Crystals of space group P4mm that contain nitrogen: lattice parameter a, Young's modulus, elastic constant C44 and elastic constant C12

For this comparison I took 7 crystals of space group P4mm that contain nitrogen and calculated their lattice parameter a, Young's modulus, elastic constant C44 and elastic constant C12 with PET-OMat-S, using UPET 0.3.1.

```
crystal	a (Å)	Young's modulus (GPa)	C44 (GPa)	C12 (GPa)
Zr2TaWN2	3.050	147.21	41.74	178.65
Hf2TaWN2	3.065	214.34	65.07	162.52
Ti2TaWN2	3.052	239.72	80.10	217.92
Ta3V3N4	3.036	256.14	39.85	255.89
TiNb5CN5	3.129	277.24	48.56	272.41
Hf2CrWN2	3.164	348.10	114.43	183.06
Nb2W2CN	3.185	360.63	118.61	198.32
```

Nb2W2CN has the largest lattice parameter a here (3.185 Å), while Ta3V3N4 sits at the other end with 3.036 Å. The elastic constant C44 and the lattice parameter a largely move in step: the higher the one, the larger the other, as a rule. The tendency does not hold for Ti2TaWN2 compared with TiNb5CN5. Although the elastic constant C44 of Ti2TaWN2 is higher (80.10 GPa against 48.56 GPa), its lattice parameter a, 3.052 Å, is smaller than the 3.129 Å of TiNb5CN5.